Calculated with PBE+U in VASP 6.6.1, the volume per atom and band gap on the k-point mesh of 14 crystals that contain silver are set out below. A gap below 0.1 eV counts as zero.

| crystal | volume per atom (Å³) | gap on the k-point mesh (eV) |
|---|---|---|
| SrGdAgGe3 (Fddd) | 23.81 | 0.0 |
| EuIn6Ag6 (Immm) | 22.11 | 0.0 |
| SrGd2Ga3Ag8 (C2/m) | 21.26 | 0.0 |
| Rb2CrAg3O4 (Ibam) | 20.67 | 0.0 |
| V2AgF8 (P2_1/c) | 15.75 | 0.0 |
| MnAg6O4 (P4_2/nmc) | 15.72 | 0.0 |
| LiFeAgO2 (C2/c) | 15.48 | 1.3 |
| Co2Ag14O9 (P-3) | 15.28 | 0.0 |
| NaFeAgO2 (Cmc2_1) | 13.74 | 0.0 |
| MnFe2Ag3O6 (P-3m1) | 12.93 | 0.0 |
| Cr3Ag2SbO8 (R-3m) | 12.63 | 0.8 |
| Li2VAgF6 (P2_1/c) | 12.47 | 2.3 |
| NiAgGe2O6 (C2/c) | 12.26 | 0.4 |
| FeAgSiO4 (Pnma) | 11.87 | 1.5 |

At 23.81 Å³, the volume per atom of SrGdAgGe3 is the largest in the table. The volume per atom of FeAgSiO4, at 11.87 Å³, is the smallest. There is a general tendency for a larger band gap on the k-point mesh to be accompanied by a smaller volume per atom. LiFeAgO2 is an exception: its band gap on the k-point mesh is larger than that of MnFe2Ag3O6 (1.3 eV against 0.0 eV), yet its volume per atom is larger (15.48 Å³ against 12.93 Å³). Taking the 9 crystals that contain oxygen separately gives a mean volume per atom of 14.51 Å³, while the remaining crystals average 19.08 Å³.